What follows is a table of band gaps for 11 crystals that contain oxygen, computed with FLEUR at the WC level. The calculations start from crystal structures that had previously been relaxed with PBE. Unlike the other columns, the mean atomic mass is not calculated in these runs. It is derived from the formula alone.

```
crystal           structure  band gap (eV)  mean atomic mass (u)
SnO2               P4_2/nmc          0.669                 50.24
Zr2HfO6               P-3m1          3.329                 50.77
Sr2OsGeO6             Fm-3m          0.000                 53.41
ZrO2               P4_2/nmc          3.982                 41.07
HfO2               P4_2/nmc          4.515                 70.16
TiO2               P4_2/nmc          2.481                 26.62
Al2O3                  C2/m          4.362                 20.39
TaNbO4                 Cmmm          0.000                 56.31
SiO2                 P3_121          5.659                 20.03
SrCrO3     cubic perovskite          0.000                 37.52
ZrHfO4               I4_1/a          4.268                 55.62
```

There is no evident connection between the band gap and the mean atomic mass of the crystals listed here. Averaged over the 3 crystals that contain hafnium, the band gap is 4.037 eV. For the remaining crystals the mean is 2.144 eV.